# Crystals that contain sulfur compared by volume per atom and minimum direct gap

For 9 crystals that contain sulfur, we calculated the volume per atom and minimum direct gap with PBE+D3(BJ) in VASP 6.6.1, and the results are listed in the table. Do not confuse the mean atomic mass with the calculated values. It is taken from the formula.

| crystal | volume per atom (Å³) | minimum direct gap (eV) | mean atomic mass (u) |
|---|---|---|---|
| Sb2TeSeS (P2/m) | 27.057 | 0.440 | 96.4 |
| ZrHfSe2S2 (Cm) | 22.975 | 0.449 | 82.0 |
| ZnIn2S4 (P6_3mc) | 22.705 | 0.279 | 60.5 |
| CuBiS2 (Pnma) | 21.380 | 0.717 | 84.2 |
| PtSn3S8 (C2/m) | 21.374 | 1.071 | 67.3 |
| W2Se3S (C2/m) | 19.260 | 1.277 | 106.1 |
| BeGeS3 (R3m) | 18.579 | 1.134 | 35.6 |
| W3MoSe3S5 (Pm) | 18.291 | 1.187 | 87.1 |
| W2SeS3 (Pmn2_1) | 18.060 | 1.334 | 90.5 |

Of all the crystals listed, W2SeS3 has the largest minimum direct gap (1.334 eV) and ZnIn2S4 the smallest (0.279 eV). Here volume per atom and minimum direct gap tend to go in opposite directions: where the volume per atom is larger, the minimum direct gap is mostly smaller. Sb2TeSeS and ZnIn2S4 run against this: Sb2TeSeS has the larger volume per atom (27.057 Å³ against 22.705 Å³), yet its minimum direct gap is larger (0.440 eV against 0.279 eV). The 3 crystals that contain tungsten have a mean minimum direct gap of 1.266 eV. For the others the mean is 0.682 eV.